## Surface energy, band gap and mean nearest-neighbour distance of films with (001) faces

The table below lists the surface energy, band gap and mean nearest-neighbour distance of 7 films with (001) faces. All values were calculated with revPBE+D3(BJ) in CP2K 2026.2.

| crystal | crystal structure | film | surface energy (J/m²) | band gap (eV) | mean nearest-neighbour distance (Å) |
|---|---|---|---|---|---|
| SnO2(001) | rutile | 4.8 Å | 2.3 | 0.27 | 1.9992 |
| Au(001) | fcc | 8.3 Å | 2.0 | 0.00 | 2.8810 |
| GaN(001) | rock salt | 8.5 Å | 1.6 | 0.33 | 2.0987 |
| CaBi2(001) | Cmcm | 11.3 Å | 1.0 | 0.00 | 3.2214 |
| BaGe2Sn(001) | Cmcm | 7.8 Å | 0.8 | 0.00 | 2.8994 |
| LaTe(001) | rock salt | 6.4 Å | 0.7 | 0.00 | 3.2331 |
| LiBr(001) | rock salt | 10.8 Å | 0.4 | 5.27 | 2.6303 |

- When the crystals are compared, those with a larger mean nearest-neighbour distance usually show a smaller band gap, though there may be exceptions.
- LiBr(001) departs from this tendency: its mean nearest-neighbour distance is larger than that of SnO2(001) (2.6303 Å against 1.9992 Å), yet its band gap is larger (5.27 eV against 0.27 eV).
- The largest mean nearest-neighbour distance is found for LaTe(001) and the smallest for SnO2(001), with values of 3.2331 Å and 1.9992 Å.